### Computed values for films that contain hafnium: surface energy and mean nearest-neighbour distance

Calculated with PET-OMAD-S in UPET, the surface energy and mean nearest-neighbour distance of 11 films that contain hafnium are set out below.

```
crystal         crystal structure    film  surface energy (J/m²)  mean nearest-neighbour distance (Å)
MgHfN2(110)                 I-42d   3.4 Å                  1.728                               1.9518
HfWO4(100)                    P-1  15.0 Å                  1.821                               2.0134
Hf2V2CN3(010)                C2/m   7.7 Å                  2.585                               2.0178
HfO2(001)                    Pbca  15.3 Å                  1.725                               2.0409
HfTi3N4(110)               P4/mmm   6.5 Å                  1.324                               2.0689
HfWN2(11-20)                P-6m2   5.9 Å                  2.403                               2.0767
Zr3HfN4(11-20)              P-6m2   4.7 Å                  2.554                               2.0913
HfTiN2(010)                  C2/m  13.9 Å                  2.811                               2.1010
HfTa2V2C5(010)               Immm   6.6 Å                  1.530                               2.1050
HfPtSi(110)          half-Heusler   4.3 Å                  2.076                               2.4935
Hf4InAg(100)                 C2/m  11.6 Å                  2.428                               2.9731
```

Of the crystals listed, Hf4InAg(100) has the largest mean nearest-neighbour distance (2.9731 Å) and MgHfN2(110) the smallest mean nearest-neighbour distance (1.9518 Å). There is no evident connection here between surface energy and mean nearest-neighbour distance. Although their surface energies are almost equal, at 2.403 J/m² and 2.428 J/m², HfWN2(11-20) and Hf4InAg(100) differ clearly in mean nearest-neighbour distance: 2.0767 Å against 2.9731 Å.